In this exercise we work with 14 point defects in crystals that contain silicon, whose outward shift of the neighbours and maximum shift of a host atom were computed at the PBEsol level in Quantum ESPRESSO.

| crystal | crystal structure | defect | mean outward shift of neighbours (Å) | max. shift of a host atom (Å) |
|---|---|---|---|---|
| Si3C | R3m | Si vacancy (next to 4 Si), cell of 27 atoms | −0.32 | 0.469 |
| LaZn3Si2 | P6/mmm | La vacancy, cell of 35 atoms | 0.01 | 0.322 |
| ZnSiO3 | R32 | Zn vacancy, cell of 39 atoms | 0.04 | 0.348 |
| ZrSiO4 | Imm2 | Si vacancy, cell of 35 atoms | −0.27 | 1.946 |
| Ti2Pt2SiGe | R3m | Ge vacancy, cell of 23 atoms | 0.03 | 0.061 |
| CoNiSi4 | P4/mmm | Si vacancy, cell of 23 atoms | −0.01 | 0.049 |
| ZrSi2 | Cmcm | Si vacancy (next to 4 Si and 4 Zr), cell of 29 atoms | 0.00 | 0.056 |
| Si7Ge3 | R3m | Ge-on-Si antisite (site 2 of 7), cell of 40 atoms | 0.03 | 0.038 |
| Si3GeO8 | C2 | Si vacancy (site 2 of 2), cell of 23 atoms | −0.24 | 0.937 |
| Si2Ge | P-3m1 | Si-on-Ge antisite, +1% biaxial strain in the (0001) plane, cell of 24 atoms | −0.03 | 0.040 |
| SiGeO4 | C222_1 | Si-on-Ge antisite, cell of 24 atoms | −0.12 | 0.140 |
| NiMoSi | half-Heusler | Mo-on-Si antisite, cell of 24 atoms | 0.18 | 0.178 |
| Si5GeC4 | Cm | Ge-on-C antisite (site 3 of 4), cell of 30 atoms | 0.31 | 0.349 |
| Be4NiSi | F-43m | Ni vacancy, cell of 23 atoms | 0.00 | 0.023 |

Plotted against each other, outward shift of the neighbours and maximum shift of a host atom would show no clear trend in this table. Splitting the table helps. For the 4 crystals that contain oxygen, the mean maximum shift of a host atom is 0.843 Å, and for the remaining ones it is 0.159 Å. The maximum shift of a host atom ranges from 0.023 Å for the Ni vacancy in Be4NiSi up to 1.946 Å for the Si vacancy in ZrSiO4.